This table holds calculated density of states near the Fermi level, density and volume per atom for 15 crystals of four elements. The method is r2SCAN, the unnamed program. The formula alone fixes the mean atomic mass, so it is not a result of the calculations.

| crystal | DOS within 0.2 eV of the Fermi level (states/eV per atom) | density (g/cm³) | mean atomic mass (u) | volume per atom (Å³) |
|---|---|---|---|---|
| HfTa3Al2C2 (P3m1) | 0.3 | 11.258 | 99.9 | 14.738 |
| ZnGaCuIr (I-4m2) | 0.3 | 12.214 | 97.7 | 13.285 |
| HfWMoC2 (R3m) | 0.6 | 12.673 | 96.5 | 12.639 |
| CoPtSiGe (P2_1/m) | 0.2 | 10.596 | 88.7 | 13.898 |
| HfVWC2 (R3m) | 0.3 | 12.089 | 87.5 | 12.013 |
| TiCo3Ru3Mo (Pm) | 1.1 | 10.241 | 78.0 | 12.644 |
| TaSn2BiO6 (P4/mmm) | 0.2 | 7.996 | 72.3 | 15.022 |
| BaSrIrO4 (I4mm) | 0.5 | 7.837 | 68.7 | 14.564 |
| HfTi2MoSi4 (Pmmm) | 0.5 | 6.622 | 60.3 | 15.123 |
| Zr2TiPdSi4 (Pm) | 0.5 | 5.752 | 56.1 | 16.206 |
| ZrTiMo2N4 (P3m1) | 0.3 | 7.693 | 48.4 | 10.443 |
| SrAl2GaSi (P-3m1) | 0.3 | 3.422 | 47.9 | 23.232 |
| SrGeCO (P3m1) | 0.9 | 4.083 | 47.1 | 19.141 |
| KYCuO3 (Imm2) | 0.2 | 4.967 | 39.9 | 13.346 |
| MgCuH3F (Amm2) | 0.1 | 3.066 | 18.3 | 9.916 |

At 12.673 g/cm³, the density of HfWMoC2 is the highest in the table. At 3.066 g/cm³, that of MgCuH3F is the lowest. Crystals with a higher density mostly have a higher mean atomic mass as well.

Compare HfWMoC2 with HfTa3Al2C2: density 12.673 g/cm³ against 11.258 g/cm³, mean atomic mass 96.5 u against 99.9 u. The density of HfWMoC2 is higher, and still its mean atomic mass is lower. With more room per atom (14.738 Å³ against 12.639 Å³), HfTa3Al2C2 ends up less dense than HfWMoC2, even though its atoms are heavier. For the 3 crystals that contain strontium, the mean density is 5.114 g/cm³. For the rest it is 8.764 g/cm³.